# Results for crystals of three elements: maximum atomic spin moments

Using Elk at the PBE+SOC level, I obtained the maximum atomic spin moments of 6 crystals of three elements, as listed below. Before these calculations, I relaxed the crystal structures with PBE. I obtained the mean atomic mass from the formula of each crystal, not from the calculations.

```
crystal,mean atomic mass (u),max. spin moment of an atom (μB)
VNiSi (half-Heusler),45.9,0.738
MnCdTe2 (I-42d),105.6,4.314
MnCdTe2 (P4/mmm),105.6,4.336
PrRu2Si2 (I4/mmm),79.8,1.949
MnCdTe2 (R3m),105.6,4.343
MnCdTe2 (P-3m1),105.6,4.232
```

Crystals with a larger maximum atomic spin moment mostly have a higher mean atomic mass as well. In this table MnCdTe2 (R3m) has the largest maximum atomic spin moment, 4.343 μB, and VNiSi the smallest, 0.738 μB.